Minimum direct gap and effective electron mass of crystals of four elements

In the table, 16 crystals of four elements are given with their minimum direct gap and effective electron mass, which were obtained from BLYP calculations in SIESTA. The crystal structures had been relaxed with PBE before these calculations.

| crystal | minimum direct gap (eV) | electron mass (mₑ) |
|---|---|---|
| NaHf2HO5 (Cm) | 3.0 | 0.64 |
| Y2AlGaO6 (R3) | 3.6 | 0.45 |
| Zn2Cd3HgTe6 (P3m1) | 0.3 | 0.04 |
| NaScSn2O6 (I-42m) | 1.4 | 0.32 |
| Y3AlIn2N6 (P4mm) | 0.5 | 0.13 |
| MgZn4Se4S (R3m) | 1.5 | 0.13 |
| Y2Ni2BiSb (R3m) | 1.1 | 0.78 |
| Y3GaIn2N6 (P4mm) | 0.4 | 0.10 |
| BaAl2SnO6 (R3) | 1.9 | 0.33 |
| ScAlIn2O6 (R3) | 2.5 | 0.33 |
| NaScTi2O6 (I-42m) | 2.1 | 1.27 |
| Ga2InAsP2 (Imm2) | 0.5 | 0.04 |
| SrAl2SnO6 (R3) | 2.2 | 0.37 |
| Al2Ga3AsP4 (R3m) | 1.4 | 0.13 |
| CsAgAuCl3 (Ama2) | 2.0 | 0.88 |
| YGaIn3N5 (R3m) | 0.3 | 0.08 |

Crystals with a larger minimum direct gap tend to have a larger effective electron mass as well. An exception is found for ScAlIn2O6 and Y2Ni2BiSb: the minimum direct gap of ScAlIn2O6 is larger (2.5 eV against 1.1 eV), yet its effective electron mass is smaller (0.33 mₑ against 0.78 mₑ). A further exception is seen for Y2AlGaO6 and NaScTi2O6, where Y2AlGaO6 has the larger minimum direct gap (3.6 eV vs. 2.1 eV) while its effective electron mass, 0.45 mₑ, is smaller than that of NaScTi2O6, 1.27 mₑ. The mean effective electron mass is 0.74 mₑ for the 3 crystals that contain sodium and 0.29 mₑ for all others.